Each row of the table is one of 11 films that contain silicon, with its density of states near the Fermi level and work function as obtained from WC calculations in GPAW 26.7.0. Before these calculations, the structures had been relaxed with a different method, PBE.

```
crystal        crystal structure    film  DOS within 0.2 eV of the Fermi level (states/eV per atom)  work function (eV)
MoSiGe(110)                 I4mm   6.9 Å                                                      0.740                 4.3
HfSiTe(100)               P4/nmm   3.7 Å                                                      0.847                 4.5
ZrHfSi2(010)              P2_1/m   7.6 Å                                                      0.474                 3.6
CoCuSiGe(010)             Pmn2_1  16.9 Å                                                      0.488                 4.7
TiNiSi2(100)              Pmn2_1   7.6 Å                                                      0.474                 4.4
HfVSi4(010)                 Amm2   5.4 Å                                                      0.740                 4.6
HfSi(10-10)            NiAs type   9.7 Å                                                      0.318                 4.5
ZrSi(010)                   Cmcm   5.0 Å                                                      0.530                 3.3
CoNiSiGe(100)               P2_1   9.1 Å                                                      0.540                 4.6
WSi2(001)                 I4/mmm   7.8 Å                                                      0.635                 4.5
TiNbSiGe(010)                 Cm   5.4 Å                                                      0.577                 4.3
```

The values in the table do not show any clear tendency linking the work function with the density of states near the Fermi level. The two ends of the density of states near the Fermi level column are HfSiTe(100), whose value of 0.847 states/eV per atom is the highest, and HfSi(10-10), whose value of 0.318 states/eV per atom is the lowest.